**Data on single layers: effective hole mass, band gap and effective electron mass**

This table gives effective hole mass, band gap and effective electron mass for 6 single layers. They were computed in GPAW 26.7.0 at the PBEsol level. Structures used here come from an earlier relaxation with PBE.

```
crystal      hole mass (mₑ)  band gap (eV)  electron mass (mₑ)
HfO2                   1.59            4.7                1.45
MoSe2                  0.62            1.4                0.52
ZrTiPtS6               0.42            0.9                1.40
Ge6Pb2Se5S3            0.30            0.9                0.30
ZrTiSnS6               0.26            0.5                0.50
Hf2TiSeS5              0.21            0.4                0.52
```

The band gap and the effective hole mass tend to rise together: a larger band gap usually goes with a larger effective hole mass. Of the crystals, 3 contain titanium. Their mean band gap is 0.6 eV, compared with 2.3 eV for the remainder. The largest band gap in the table belongs to HfO2, at 4.7 eV, and the smallest to Hf2TiSeS5, at 0.4 eV.